**Table of maximum gap near the Fermi level, change in volume per atom and distance to the site's neighbours: point defects in crystals that contain germanium**

This table holds calculated maximum gap near the Fermi level, change in volume per atom and distance to the site's neighbours for 9 point defects in crystals that contain germanium. The calculations were done in CP2K at the PBE level.

```
crystal    crystal structure                                                             defect  max. gap near the Fermi level (eV)  change in volume (%)  mean distance to neighbours (Å)
SiGe5N8                   Pm                                                             20% Ce                                 1.0                   6.9                             2.25
HfGeSn2O8               Cmm2                                         Sb-doped, cell of 24 atoms                                 0.5                   1.7                             2.15
SiGeO4                  Cmmm  Sb-doped, +1% biaxial strain in the (001) plane, cell of 24 atoms                                 1.2                   5.2                             2.06
GeO2                P4_2/mnm                   6.25% F, −1.6% biaxial strain in the (001) plane                                 0.6                   2.8                             2.08
Si5GeN8                   Pm                                          S-doped, cell of 28 atoms                                 2.0                   5.0                             2.22
Ge3N4                  I-43d                                          S-doped, cell of 28 atoms                                 0.8                   5.8                             2.28
Si4Ge5Sn                  Cm                                          C-doped, cell of 30 atoms                                 0.2                  -4.4                             2.09
Si2Ge                     Cm                                         Ga-doped, cell of 24 atoms                                 0.4                   0.8                             2.42
SiGe             zinc blende                                         In-doped, cell of 54 atoms                                 0.4                   1.2                             2.58
```

If one sorts the crystals by maximum gap near the Fermi level, the change in volume per atom mostly increases along with it: a larger maximum gap near the Fermi level tends to come with a larger change in volume per atom. Compare S-doped Si5GeN8 with SiGe5N8 with 20% Ce. The maximum gap near the Fermi level of S-doped Si5GeN8 is larger (2.0 eV against 1.0 eV), while its change in volume per atom is smaller (5.0 % against 6.9 %), contrary to the tendency.